Crystals that contain potassium: density and volume per atom

MACE-MPA-0+D3(BJ) calculations in MACE 0.3.16 give the density and volume per atom of the 18 crystals that contain potassium listed here. The mean atomic mass follows directly from each formula.

| crystal | structure | density (g/cm³) | volume per atom (Å³) | mean atomic mass (u) |
|---|---|---|---|---|
| K2NaNb3Se9 | P3m1 | 4.582 | 26.351 | 72.7 |
| KYHf2O6 | Amm2 | 6.998 | 13.787 | 58.1 |
| KHfTiBiO6 | F-43m | 7.407 | 12.789 | 57.0 |
| KNaLi2Te2 | Pmma | 3.558 | 25.759 | 55.2 |
| K3BiCl6 | Fm-3m | 2.563 | 34.922 | 53.9 |
| KTaO3 | cubic perovskite | 6.911 | 12.881 | 53.6 |
| KTaO3 | R3m | 6.911 | 12.880 | 53.6 |
| K2BrCl | R-3m | 2.424 | 33.145 | 48.4 |
| RbKS3 | Cmc2_1 | 2.566 | 28.570 | 44.1 |
| KNaTaNbO6 | F-43m | 5.610 | 12.786 | 43.2 |
| K5SeCl3 | P-62m | 1.679 | 41.854 | 42.3 |
| K2MnS2 | Ibam | 2.447 | 26.766 | 39.5 |
| Rb2KFeF6 | Fm-3m | 3.521 | 17.915 | 38.0 |
| K3GaO3 | C2/m | 3.133 | 17.794 | 33.6 |
| K6TaNbO16 | C2 | 3.369 | 15.700 | 31.9 |
| KScTi2O6 | P4/mmm | 4.035 | 11.350 | 27.6 |
| KNO2 | Cm | 1.895 | 18.644 | 21.3 |
| KNO2 | Imm2 | 1.883 | 18.767 | 21.3 |

As a rule, where the volume per atom is larger, the density is lower. Exceptions exist. For K2NaNb3Se9, the volume per atom is 26.351 Å³ and the density 4.582 g/cm³, for K3GaO3 they are 17.794 Å³ and 3.133 g/cm³, so the volume per atom of K2NaNb3Se9 is larger while its density is higher. Density equals mean atomic mass divided by volume per atom. For K2NaNb3Se9 the volume per atom is larger than for K3GaO3, but the mean atomic mass is larger still (72.7 u against 33.6 u), so K2NaNb3Se9 is denser. The 3 crystals that contain chlorine have a mean volume per atom of 36.640 Å³, the others one of 18.183 Å³.

Calculations of this kind do not show whether all these crystals can be made. Some exist only on paper.